**Worked example on point defects in crystals that contain platinum: defect formation energy and gap between filled and empty levels**

Using Quantum ESPRESSO with rev-vdW-DF2, the defect formation energy and gap between filled and empty levels were calculated for each of 6 point defects in crystals that contain platinum, and the table records the results.

```
crystal     crystal structure                                                       defect  defect formation energy (eV)  gap between filled and empty levels (eV)
HfPtSe2S2                  Pm          S vacancy (next to 1 Hf and 2 Pt), cell of 23 atoms                           1.8                                     0.000
PtSnS4                   P3m1                            Ar interstitial, cell of 25 atoms                           2.3                                     0.241
PtSn2Se5S                P3m1             S-on-Sn antisite (site 2 of 2), cell of 36 atoms                           1.9                                     0.000
PtSnSe2S2                P3m1            Sn-on-S antisite (next to 3 Sn), cell of 24 atoms                           1.7                                     0.000
PtSn2Se2S4              P-3m1                                 Pt vacancy, cell of 35 atoms                           3.7                                     0.095
PdPtSe2S2                 P-1  Pt-on-Se antisite (next to 2 Pd and 1 Se), cell of 24 atoms                           1.5                                     0.341
```

Sorting the crystals by gap between filled and empty levels left their defect formation energy values in no recognisable order. The defects were neutral, and their energies were for atoms exchanged with the pure elements.